Below, 7 lutetium vacancies are listed together with their maximum shift of a host atom, defect formation energy and outward shift of the neighbours. All values were obtained from calculations with r2SCAN in VASP 6.6.1.

| crystal | crystal structure | defect | max. shift of a host atom (Å) | defect formation energy (eV) | mean outward shift of neighbours (Å) |
|---|---|---|---|---|---|
| LuPd3 | Cu3Au type | Lu vacancy, cell of 31 atoms | 0.04 | 1.91 | 0.0 |
| LuScNi2Sb2 | R3m | Lu vacancy, cell of 23 atoms | 0.06 | 4.02 | 0.0 |
| LuIr | CsCl type | Lu vacancy, cell of 31 atoms | 0.11 | 2.45 | 0.0 |
| LuMg | CsCl type | Lu vacancy, cell of 31 atoms | 0.14 | 1.54 | -0.1 |
| LuNbO4 | P2/c | Lu vacancy, cell of 23 atoms | 0.31 | 15.18 | 0.2 |
| RbLuO2 | R-3m | Lu vacancy, cell of 27 atoms | 0.34 | 13.14 | 0.3 |
| LuInAu2 | Heusler | Lu vacancy, cell of 31 atoms | 0.37 | 2.82 | -0.4 |

The defect formation energy ranges from 1.54 eV for the Lu vacancy in LuMg to 15.18 eV for the Lu vacancy in LuNbO4. Crystals with a larger outward shift of the neighbours tend to have a higher defect formation energy as well. An exception is formed by the Lu vacancy in LuPd3 and the Lu vacancy in LuInAu2: the Lu vacancy in LuPd3 has the larger outward shift of the neighbours (0.0 Å against -0.4 Å), yet its defect formation energy is lower (1.91 eV against 2.82 eV).